Calculated lattice parameter a and formation energy for crystals of space group I-4

This table holds the lattice parameter a and formation energy of 6 crystals of space group I-4. The numbers come from optB86b-vdW calculations run in VASP 6.6.1. The column with mean atomic mass is not a result of the calculations. It follows directly from the formula.

| crystal | a (Å) | mean atomic mass (u) | formation energy (eV/atom) |
|---|---|---|---|
| MgSi2GeN4 | 4.86 | 26.14 | −0.795 |
| AlGaInBiSb4 | 6.43 | 113.44 | 0.057 |
| Si2GeSnN4 | 5.22 | 37.94 | −0.383 |
| ZrHfV4H8 | 5.40 | 34.40 | −0.343 |
| LaYV2O8 | 5.12 | 38.14 | −3.237 |
| Be2SiSnP4 | 5.26 | 36.09 | −0.322 |

- The lattice parameter a spans from 4.86 Å for MgSi2GeN4 to 6.43 Å for AlGaInBiSb4.
- Crystals with a higher formation energy tend to have a larger lattice parameter a as well.
- Take MgSi2GeN4 and LaYV2O8. The formation energy of MgSi2GeN4 is higher (−0.795 eV/atom vs. −3.237 eV/atom), but its lattice parameter a is smaller (4.86 Å vs. 5.12 Å). This goes against the trend.
- Split the table into two groups. The 3 crystals that contain silicon have a mean lattice parameter a of 5.11 Å. The rest have a mean of 5.65 Å.